**Table of lattice parameter a, band gap and density for crystals of space group Pmn2_1 that contain selenium**

Listed here are the lattice parameter a, band gap and density of 6 crystals of space group Pmn2_1 that contain selenium. All values were obtained from PBEsol calculations run in Quantum ESPRESSO.

```
crystal     a (Å)  band gap (eV)  density (g/cm³)
Mg2TeSe      4.38           1.89            3.590
Al2SeS       3.70           1.68            2.828
CuAgSb2Se4   4.01           0.58            6.255
OsSnSe       3.11           0.56           11.090
AlGaSe3      3.85           0.54            4.285
HgCdSe2      4.33           0.00            6.834
```

A larger band gap mostly goes together with a lower density in this table. Exceptions exist, such as Mg2TeSe compared with Al2SeS. The band gap of Mg2TeSe (1.89 eV) is larger than that of Al2SeS (1.68 eV), but its density (3.590 g/cm³) is higher than 2.828 g/cm³. The band gaps given here were calculated with PBEsol, which typically yields values below the measured ones.